The table below lists gap between filled and empty levels and maximum atomic spin moment for 13 point defects in crystals that contain oxygen, all calculated at the PBE level with VASP. Before these calculations, all structures were relaxed with r2SCAN.

```
crystal      crystal structure                                      defect  gap between filled and empty levels (eV)  max. spin moment of an atom (μB)
TiO2                      Pbcn                                    12.5% Ga                                     0.000                              0.18
AlBO3                     R-3c                  Sn-doped, cell of 40 atoms                                     0.292                              0.43
AlGa2InO6                   R3                  Hg-doped, cell of 40 atoms                                     0.000                              0.18
YAlO3                      R32                  Sn-doped, cell of 40 atoms                                     0.163                              0.31
LuYTa2O8                    C2     far pair of N dopants, cell of 24 atoms                                     0.024                              0.47
Zn2CdO3                 P6_3mc                   P-doped, cell of 36 atoms                                     0.000                              0.28
Ba2LaTaO6                 Pmm2           Ta interstitial, cell of 31 atoms                                     0.311                              0.40
BiAsO4                  P2_1/c            H interstitial, cell of 25 atoms                                     0.664                              0.22
SrLaAlO4                  I4mm                  Pb-doped, cell of 35 atoms                                     0.206                              0.27
BPO4                       I-4                  Sn-doped, cell of 30 atoms                                     0.000                              0.14
KNa2AsO4                 I-42m                  Si-doped, cell of 32 atoms                                     0.000                              0.20
Ba3SrMo4O16                 P1  Mo vacancy (site 3 of 4), cell of 23 atoms                                     0.881                              0.73
Zr2HfTiO8                  I-4                Hf vacancy, cell of 47 atoms                                     0.343                              0.59
```

With some exceptions, the crystals whose gap between filled and empty levels is larger also show a larger maximum atomic spin moment. For the H interstitial in BiAsO4 and LuYTa2O8 (far pair of N dopants), things go the other way: the H interstitial in BiAsO4 leads in gap between filled and empty levels with 0.664 eV against 0.024 eV, but its maximum atomic spin moment is smaller, at 0.22 μB compared with 0.47 μB.